Work function and density of states near the Fermi level across a set of films with (0001) faces

For 10 films with (0001) faces, the table gives the work function and density of states near the Fermi level obtained from PBEsol calculations in VASP. The crystal structures had been relaxed with PBE before these calculations.

```
crystal	crystal structure	film	work function (eV)	DOS within 0.2 eV of the Fermi level (states/eV per atom)
GeSn(0001)	P-6m2	7.2 Å, H-capped	4.515	0.0
Ag(0001)	–	12 Å, Ag at the surface	4.630	0.3
Mn3Sn(0001)	P6_3/mmc	8.6 Å	4.500	1.1
TiW4(0001)	R-3m	13.8 Å	4.166	0.7
Lu(0001)	hcp	21.9 Å	3.438	2.1
Li2AuP(0001)	P6_3/mmc	3.9 Å	1.577	0.1
NbGe2(0001)	P6_222	6.8 Å	4.297	0.8
Cu3Sn(0001)	P6_3/mmc	6.5 Å	4.609	0.4
HfSn2(0001)	P6_222	10.3 Å	4.061	0.7
ZnPd3(0001)	P6_3/mmc	4.5 Å	5.046	1.0
```

At 2.1 states/eV per atom, the density of states near the Fermi level of Lu(0001) is the highest in the set. That of GeSn(0001), 0.0 states/eV per atom, is the lowest. The work function gives no clear indication of the density of states near the Fermi level here. Consider GeSn(0001) and Mn3Sn(0001): the work functions are nearly equal, 4.515 eV and 4.500 eV, but the densities of states near the Fermi level are 0.0 states/eV per atom and 1.1 states/eV per atom.